Exercise: maximum shift of a host atom and defect formation energy for a set of point defects in crystals that contain silicon

Consider the following 13 point defects in crystals that contain silicon. Their maximum shift of a host atom and defect formation energy were calculated using VASP at the LDA level, and the results are given in the table.

```
crystal     crystal structure                                                defect  max. shift of a host atom (Å)  defect formation energy (eV)
SnSiO4                P-42_1m                          Si vacancy, cell of 23 atoms                            0.7                          14.6
TiSiN2O                  P2_1   N vacancy (next to 1 Si and 2 Ti), cell of 29 atoms                            0.2                           4.4
Mg2SiSnN4                 I-4                     Mg interstitial, cell of 33 atoms                            0.8                           4.2
Si14GeSn                P-42m            Si vacancy (site 5 of 5), cell of 31 atoms                            0.2                           3.5
WSi2                   I4/mmm                    Si-on-W antisite, cell of 27 atoms                            0.0                           3.4
WMo2Si6                  C222                          Mo vacancy, cell of 35 atoms                            0.1                           3.0
SiGeSn2                  P3m1  Sn vacancy (next to 1 Ge and 3 Si), cell of 31 atoms                            0.5                           2.7
TiCoNi2Si2             Pmc2_1                          Co vacancy, cell of 23 atoms                            0.1                           1.7
TiPd2PtSi4                 Pm                   Pd-on-Ti antisite, cell of 32 atoms                            0.2                           1.2
Pt6SiGe2                P-62m    Si-on-Pt antisite (11-fold site), cell of 27 atoms                            1.1                           0.9
SiO2                 P4_32_12                           O vacancy, cell of 23 atoms                            1.0                           0.9
CoNiSi4                  R-3m                   Co-on-Ni antisite, cell of 24 atoms                            0.0                          −0.4
Ti2NiRuSi2               R-3m                     Ni interstitial, cell of 25 atoms                            2.8                          −0.6
```

The defect formation energy does not follow the maximum shift of a host atom in any obvious way here. The highest defect formation energy in the table belongs to the Si vacancy in SnSiO4, at 14.6 eV, and the lowest to the Ni interstitial in Ti2NiRuSi2, at −0.6 eV. Splitting the table, the mean defect formation energy is 6.6 eV for the 3 crystals that contain oxygen and 2.0 eV for the remaining ones.